Results for crystals that contain arsenic: isotopically pure lattice thermal conductivity at 300 K and mean nearest-neighbour distance

The following table holds the isotopically pure lattice thermal conductivity at 300 K and mean nearest-neighbour distance of 11 crystals that contain arsenic. Each value was obtained from a PBEsol calculation in GPAW.

\begin{tabular}{lrrr}
\hline
crystal & structure & lattice thermal conductivity at 300 K, single isotopes (W/(m K)) & mean nearest-neighbour distance (Å) \\
\hline
CdAs2O6 & P-31m & 10 & 1.90 \\
B3SbAs2 & P3m1 & 387 & 2.09 \\
GaB3As4 & P-43m & 71 & 2.15 \\
Al2BAs3 & Imm2 & 52 & 2.22 \\
Ga3BAs4 & P-43m & 30 & 2.26 \\
Al2InAs2P & P3m1 & 18 & 2.46 \\
Al4SbAs3 & I-42m & 38 & 2.49 \\
SrZn2As2 & P-3m1 & 5 & 2.64 \\
CaMg2As2 & P-3m1 & 6 & 2.72 \\
NaZnAs & P4/nmm & 3 & 2.72 \\
BaLiAs & P-6m2 & 3 & 2.88 \\
\hline
\end{tabular}

The mean nearest-neighbour distance mostly falls as the isotopically pure lattice thermal conductivity at 300 K rises. The tendency does not hold for Al2BAs3 and CdAs2O6. Although the isotopically pure lattice thermal conductivity at 300 K is higher for Al2BAs3, at 52 W/(m K) compared with 10 W/(m K), its mean nearest-neighbour distance of 2.22 Å is larger than the 1.90 Å of CdAs2O6.